**Computed defect formation energy and density of states near the Fermi level: point defects in crystals that contain silicon**

Below are defect formation energy and density of states near the Fermi level of 12 point defects in crystals that contain silicon. All values were calculated with LDA in VASP.

| crystal | crystal structure | defect | defect formation energy (eV) | DOS within 0.4 eV of the Fermi level (states/eV per atom) |
|---|---|---|---|---|
| Si4GeC | Imm2 | H interstitial, cell of 31 atoms | -0.08 | 0.1 |
| SiSn | P3m1 | Si-on-Sn antisite (next to 4 Sn), cell of 24 atoms | 0.30 | 0.1 |
| In2SiS | R3m | In-on-Si antisite, cell of 28 atoms | 0.53 | 0.2 |
| SiGe6Sn | P3m1 | Si vacancy, cell of 31 atoms | 0.97 | 0.2 |
| Ti2NiRuSi2 | R-3m | Si-on-Ni antisite, cell of 24 atoms | 1.27 | 0.5 |
| CoNi3Si8 | P4/mmm | Ni vacancy (site 1 of 2), cell of 47 atoms | 2.58 | 0.2 |
| SiGe10Sn | Pm | Ge interstitial, cell of 25 atoms | 2.66 | 0.2 |
| PdPtSi2 | Pmn2_1 | Si-on-Pd antisite, cell of 32 atoms | 2.90 | 0.3 |
| Co3NiSi8 | I4/mmm | Co vacancy (site 2 of 2), cell of 23 atoms | 2.95 | 0.3 |
| LaTi3Si4 | Pm | Si vacancy (site 3 of 4), cell of 31 atoms | 3.17 | 0.7 |
| HfTiSi2 | Pmc2_1 | Hf vacancy (site 1 of 2), cell of 31 atoms | 3.86 | 0.4 |
| Ta5Si3 | I4/mcm | Ta-on-Si antisite (10-fold site), cell of 32 atoms | 4.55 | 0.4 |

Defect formation energy ranges from -0.08 eV for the H interstitial in Si4GeC to 4.55 eV for the Ta-on-Si antisite in Ta5Si3. A higher defect formation energy is mostly found in crystals whose density of states near the Fermi level is higher. The Si-on-Ni antisite in Ti2NiRuSi2 does not fit this trend. Its density of states near the Fermi level is higher than that of the Co vacancy in Co3NiSi8 (0.5 states/eV per atom against 0.3 states/eV per atom), yet its defect formation energy is lower (1.27 eV against 2.95 eV). The Si vacancy in LaTi3Si4 and the Ta-on-Si antisite in Ta5Si3 likewise go against the tendency. The density of states near the Fermi level of the Si vacancy in LaTi3Si4 is higher (0.7 states/eV per atom against 0.4 states/eV per atom), and still its defect formation energy is lower (3.17 eV against 4.55 eV).